The values in the table below are the bulk modulus, transverse speed of sound and mean nearest-neighbour distance of 10 crystals that contain gallium, calculated with r2SCAN using the unnamed plane-wave code. The mean atomic mass is listed only for reference, since it follows from the formula rather than from the calculations.

```
crystal            bulk modulus (GPa)  transverse speed of sound (km/s)  mean nearest-neighbour distance (Å)  mean atomic mass (u)
GaIn3As2P2 (R3m)                 65.6                               2.6                               2.5074                 78.25
GaIr (Pnma)                     153.7                               1.8                               2.5210                130.97
Ga2GeO5 (C2/c)                  176.6                               3.6                               1.8167                 36.51
AlGa3Sb4 (P-4m2)                 54.2                               2.6                               2.6590                 90.40
Ga6Sb3AsP2 (Pmm2)                65.4                               2.9                               2.5010                 76.71
HfZn3Al2Ga (C2/m)                88.5                               2.9                               2.7604                 71.19
HfZn3Ga3 (R-3m)                  87.9                               2.6                               2.7514                 83.40
Ga2SbAs (Pmc2_1)                 61.4                               2.7                               2.5078                 84.03
GaInS3 (R3c)                     80.8                               2.2                               2.4138                 56.14
YGaO3 (R3c)                     152.5                               3.5                               2.0018                 41.33
```

Of all the crystals in the table, Ga2GeO5 has the highest transverse speed of sound, at 3.6 km/s, while GaIr has the lowest, at 1.8 km/s. The mean atomic mass and the transverse speed of sound broadly run against each other here, so that a higher mean atomic mass usually comes with a lower transverse speed of sound. Ga2SbAs and GaInS3 go against the trend. With a mean atomic mass of 84.03 u, Ga2SbAs lies above GaInS3 at 56.14 u, while its transverse speed of sound is higher, at 2.7 km/s against 2.2 km/s.